Table of substitution energy and gap between filled and empty levels for selenium-doped crystals

Here are 20 selenium-doped crystals. For each I give the substitution energy and gap between filled and empty levels as I calculated them at the PBE+D3(BJ) level with VASP 6.6.1.

| crystal | crystal structure | defect | substitution energy (eV) | gap between filled and empty levels (eV) |
|---|---|---|---|---|
| Cd2BrCl3 | P3m1 | Se-doped, cell of 24 atoms | 2.379 | 0.00 |
| ZrNCl | R-3m | Se-doped, cell of 24 atoms | 2.900 | 0.00 |
| AgIO4 | I-42m | Se-doped, cell of 24 atoms | -1.098 | 0.00 |
| WMoP2Cl2 | P3m1 | Se-doped, cell of 24 atoms | 0.475 | 0.00 |
| CdI2 | P6_3mc | Se-doped, cell of 24 atoms | 1.944 | 0.00 |
| TiIN | Pmmn | Se-doped, cell of 24 atoms | 1.295 | 0.00 |
| WMoTeS3 | P3m1 | Se-doped, cell of 36 atoms | 0.393 | 0.00 |
| LuScBr2O2 | P4mm | Se-doped, cell of 24 atoms | 2.600 | 0.03 |
| ZrSiTe | P4/nmm | Se-doped, cell of 48 atoms | -0.778 | 0.03 |
| Bi2Sb4Te9 | P-1 | Se-doped, cell of 30 atoms | -0.198 | 0.05 |
| Bi4Te3 | R-3m | Se-doped, cell of 28 atoms | -0.180 | 0.12 |
| BiSbTe2S | R3m | Se-doped, cell of 35 atoms | 0.168 | 0.17 |
| Sb2S3 | R-3m | Se-doped, cell of 35 atoms | 0.080 | 0.19 |
| BiSb3Te4S2 | R3m | Se-doped, cell of 30 atoms | 0.079 | 0.38 |
| Sb2Te2S | R3m | Se-doped, cell of 35 atoms | 0.057 | 0.53 |
| Hg3TeS2 | C2 | Se-doped, cell of 24 atoms | 0.076 | 0.63 |
| CuBiSCl2 | Cmcm | Se-doped, cell of 30 atoms | 0.306 | 0.69 |
| HfTiCl8 | P2 | Se-doped, cell of 30 atoms | 2.577 | 0.75 |
| SnS2 | P6_3mc | Se-doped, cell of 24 atoms | 0.292 | 0.99 |
| HgS | P3_221 | Se-doped, cell of 24 atoms | 0.132 | 1.15 |

I get the highest substitution energy for Se-doped ZrNCl (2.900 eV) and the lowest substitution energy for Se-doped AgIO4 (-1.098 eV). I looked for a trend between gap between filled and empty levels and substitution energy, but the values look scattered. I averaged the substitution energy separately: 1.727 eV for the 5 crystals that contain chlorine, and 0.324 eV for the rest. All defects here are neutral. I computed their energies with atoms exchanged with the pure elements.